The band gap, electron affinity and ionisation energy shown for these 9 films that contain gallium come from HSE06@PBE calculations run in GPAW 26.7.0. Structural relaxation preceded these calculations and used PBE.

```
crystal          crystal structure                    film  band gap (eV)  electron affinity (eV)  ionisation energy (eV)
Ga2TeS2(100)                I4_1md                  14.5 Å           2.69                   3.127                     5.8
Al2GaAs3(100)                I-4m2                   4.1 Å           2.49                   3.432                     5.9
AlGa2N3(010)                  Imm2                  14.3 Å           3.25                   3.525                     6.8
AlGa2InP4(010)                  Cm                   7.9 Å           2.43                   3.535                     6.0
AlGa2Sb2As(010)                  –  9 Å, As at the surface           1.31                   3.659                     5.0
AlGa2As3(010)                 Imm2                  12.2 Å           1.60                   3.851                     5.5
GaN(10-10)                wurtzite                   8.4 Å           2.64                   3.882                     6.5
AlGaSe3(010)                    Cc                   6.8 Å           2.30                   3.908                     6.2
GaIn2N3(100)                Cmc2_1                  10.4 Å           1.28                   4.606                     5.9
```

GaIn2N3(100) has the largest electron affinity in the table (4.606 eV). The smallest belongs to Ga2TeS2(100) (3.127 eV). The electron affinity mostly falls as the band gap rises across the table. Compared with AlGa2InP4(010), GaN(10-10) has the larger band gap (2.64 eV against 2.43 eV) and still the larger electron affinity (3.882 eV against 3.535 eV). The tendency also fails for AlGaSe3(010) compared with AlGa2Sb2As(010). Although AlGaSe3(010) has a larger band gap, 2.30 eV against 1.31 eV, its electron affinity is larger: 3.908 eV against 3.659 eV. A near match in band gap (2.69 eV for Ga2TeS2(100), 2.64 eV for GaN(10-10)) comes with a clear gap in electron affinity (3.127 eV against 3.882 eV).